We report the density of states near the Fermi level and product of resistivity and mean free path of 7 crystals of two elements, calculated at the PBEsol level with the unnamed plane-wave code.

| crystal | DOS within 0.2 eV of the Fermi level (states/eV per atom) | resistivity × mean free path (×10⁻¹⁶ Ω m²) |
|---|---|---|
| CaIr2 (cubic Laves) | 0.9 | 11.957 |
| TiH2 (fluorite) | 0.6 | 10.628 |
| NbN (P-62m) | 0.1 | 30.674 |
| Al3Mo2 (I4/mmm) | 0.6 | 12.132 |
| Al5Mo (R32) | 0.3 | 19.531 |
| Pt3Rh (Cmmm) | 1.8 | 3.635 |
| V3Mo (P4/mmm) | 1.4 | 4.263 |

In broad terms, the density of states near the Fermi level tends to be lower where the product of resistivity and mean free path is larger. CaIr2 and TiH2 run counter to this tendency. The product of resistivity and mean free path of CaIr2 (11.957 ×10⁻¹⁶ Ω m²) exceeds that of TiH2 (10.628 ×10⁻¹⁶ Ω m²), whereas the density of states near the Fermi level of CaIr2 (0.9 states/eV per atom) is higher than that of TiH2 (0.6 states/eV per atom).